Values of maximum gap near the Fermi level, distance to the site's neighbours and change in volume per atom for 17 point defects in crystals that contain oxygen. They were calculated in VASP with PBEsol.

| crystal | crystal structure | defect | max. gap near the Fermi level (eV) | mean distance to neighbours (Å) | change in volume (%) |
|---|---|---|---|---|---|
| YTaO4 | P2/c | 12.5% Hf | 3.961 | 2.224 | -1.315 |
| ZrHf3O8 | I-42m | 16.7% Si | 4.030 | 1.689 | -0.824 |
| Ga2O3 | R-3c | Si-doped, cell of 40 atoms | 2.525 | 1.838 | 0.288 |
| MgZnO2 | C2 | Ga-doped, cell of 36 atoms | 1.624 | 1.892 | 0.789 |
| BaZrO3 | cubic perovskite | 8.33% N | 2.359 | 2.125 | 0.827 |
| AgReO4 | I4_1/a | 12.5% Pb | 1.713 | 2.556 | 1.093 |
| MgO | rock salt | Al-doped, cell of 54 atoms | 4.406 | 1.990 | 1.095 |
| Ga3InO6 | R3 | Ge-doped, cell of 40 atoms | 1.832 | 1.967 | 1.125 |
| Be3CdO4 | Pm | In-doped, cell of 32 atoms | 1.311 | 2.176 | 1.127 |
| Sc2Si2O7 | C2/m | Lu-doped, cell of 33 atoms | 4.473 | 2.225 | 1.293 |
| HfO2 | P2_1/c | Y-doped, cell of 24 atoms | 4.155 | 2.256 | 2.741 |
| Li2BiAsO6 | R3 | Sn-doped, cell of 40 atoms | 1.626 | 2.082 | 2.858 |
| MgAl2O4 | R3m | 12.5% Ge | 2.596 | 2.059 | 2.895 |
| HgSO4 | Pmn2_1 | 25% In | 2.005 | 2.148 | 2.990 |
| TiO2 | rutile | 12.5% In | 1.951 | 2.127 | 3.421 |
| AlHO2 | Pnma | 25% Mg | 5.904 | 2.053 | 4.609 |
| AlAgO2 | P6_3/mmc | Cl-doped, cell of 32 atoms | 1.040 | 2.324 | 5.241 |

There is no clear link between distance to the site's neighbours and maximum gap near the Fermi level here.